Here you find 17 crystals of space group Imm2 that contain arsenic. For each of them, the maximum zone-centre phonon frequency without LO shift and bulk modulus were calculated with PET-MAD-S 1.6 in UPET, and the table shows the results.

| crystal | max. phonon at Γ, no LO shift (cm⁻¹) | bulk modulus (GPa) |
|---|---|---|
| In3Sb2As | 208 | 46.7 |
| In5Sb2As3 | 216 | 49.5 |
| Ga2InSb2As | 229 | 50.5 |
| GaIn2As3 | 241 | 57.1 |
| Ga3Sb2As | 251 | 53.4 |
| In5As3P2 | 315 | 59.2 |
| Al3Sb2As | 337 | 55.4 |
| Ga5Sb2As2P | 337 | 59.1 |
| Nb2AsP | 346 | 163.1 |
| Al6InSb5As2 | 346 | 53.7 |
| Al2Ga3Sb2As3 | 359 | 58.8 |
| AlGa2As2P | 406 | 68.7 |
| Al3Ga2As2P3 | 427 | 73.0 |
| Al5SbAs2P2 | 437 | 68.2 |
| Ga3AsPN | 488 | 97.4 |
| In5AsN4 | 554 | 111.0 |
| Al3B2As3P2 | 647 | 91.2 |

The maximum zone-centre phonon frequency without LO shift ranges from 208 cm⁻¹ for In3Sb2As to 647 cm⁻¹ for Al3B2As3P2. The bulk modulus and the maximum zone-centre phonon frequency without LO shift tend to move together in this table, although not every pair of crystals follows the pattern. One exception is Nb2AsP, whose bulk modulus of 163.1 GPa is higher than the 68.2 GPa of Al5SbAs2P2, whilst its maximum zone-centre phonon frequency without LO shift, 346 cm⁻¹, is lower than 437 cm⁻¹. Averaged over the 9 crystals that contain antimony, the maximum zone-centre phonon frequency without LO shift comes to 302 cm⁻¹. The other crystals average 428 cm⁻¹.